Below you'll find 10 crystals that contain arsenic with their minimum direct gaps. These are calculated values. The method was PBE+D3, run in VASP. The structures were not relaxed with the method used here. That step was done with PBE. The mean atomic mass column comes straight from the formula, not from any calculation.

```
crystal     structure  mean atomic mass (u)  minimum direct gap (eV)
AgHgAsS3           Cc                  79.9                    1.263
Al3As2P          P3m1                  43.6                    1.998
In5AsP4         I-4m2                  77.3                    0.217
AlGa2As3         P3m1                  65.2                    0.476
Al2AsP          P-4m2                  40.0                    1.486
Ga5AsP4         I-4m2                  54.7                    1.251
Al2AsP            R3m                  40.0                    2.096
Al5AsP4         I-4m2                  33.4                    1.655
Al2InAs2P        Imm2                  58.3                    1.132
Al6Sb3As2P       P31m                  59.0                    0.252
```

Al2AsP (R3m) has the largest minimum direct gap in the table, at 2.096 eV. In5AsP4 has the smallest, at 0.217 eV. Minimum direct gap and mean atomic mass mostly move in opposite directions. Where the minimum direct gap is larger, the mean atomic mass is usually lower. Compare AgHgAsS3 with Al6Sb3As2P. AgHgAsS3 has the larger minimum direct gap of the two, 1.263 eV against 0.252 eV. Its mean atomic mass is still higher, 79.9 u against 59.0 u. AgHgAsS3 has a minimum direct gap of 1.263 eV and Ga5AsP4 one of 1.251 eV, nearly the same. The mean atomic mass is 79.9 u for AgHgAsS3 but 54.7 u for Ga5AsP4.